The 13 crystals that contain gallium in the table below were calculated with PET-OMat-S in UPET 0.3.1, and for each we give the estimated Vickers hardness, longitudinal speed of sound, volume per atom and elastic constant C12.

| crystal | structure | estimated Vickers hardness (GPa) | longitudinal speed of sound (km/s) | volume per atom (Å³) | C12 (GPa) |
|---|---|---|---|---|---|
| Ga3In4N7 | R3m | 10.20 | 5.90 | 14.23 | 82.18 |
| Ga2BP3 | I-4m2 | 9.60 | 6.90 | 17.48 | 35.58 |
| AlGa6Sb4As3 | R3m | 4.57 | 4.24 | 27.39 | 29.56 |
| Al3GaInP5 | R3m | 6.58 | 6.48 | 21.91 | 46.59 |
| Al2Ga2Sb3As | R3m | 4.58 | 4.42 | 28.40 | 30.07 |
| Ga3InAs2N2 | P3m1 | 3.37 | 4.26 | 18.34 | 54.22 |
| AlGa2In2N5 | I-4m2 | 12.40 | 6.61 | 13.11 | 45.54 |
| GaIn2P3 | P3m1 | 5.20 | 4.95 | 24.58 | 38.74 |
| Ga4InSb4P | R3m | 3.79 | 3.90 | 29.44 | 27.95 |
| GaIn3As4 | P-43m | 4.06 | 4.06 | 28.14 | 38.92 |
| Al2GaIn3N6 | P3m1 | 10.87 | 6.51 | 13.47 | 92.01 |
| Ga5As2P3 | R3m | 6.67 | 5.33 | 22.00 | 39.66 |
| Al3Ga4Sb7 | R3m | 4.34 | 4.23 | 30.10 | 28.20 |

Al2GaIn3N6 has the highest elastic constant C12 in the table, at 92.01 GPa, and Ga4InSb4P has the lowest elastic constant C12, at 27.95 GPa. Crystals with a higher elastic constant C12 mostly show a smaller volume per atom, although not every pair need follow this. One exception is given by Ga5As2P3 and Ga2BP3: the elastic constant C12 is higher for Ga5As2P3 (39.66 GPa) than for Ga2BP3 (35.58 GPa), while the volume per atom is larger for Ga5As2P3 (22.00 Å³) than for Ga2BP3 (17.48 Å³). The mean elastic constant C12 is 68.49 GPa among the 4 entries that contain nitrogen and 35.03 GPa among those that do not.

Calculations of this kind do not tell us whether all of these crystals can be made, and some of them exist only on paper.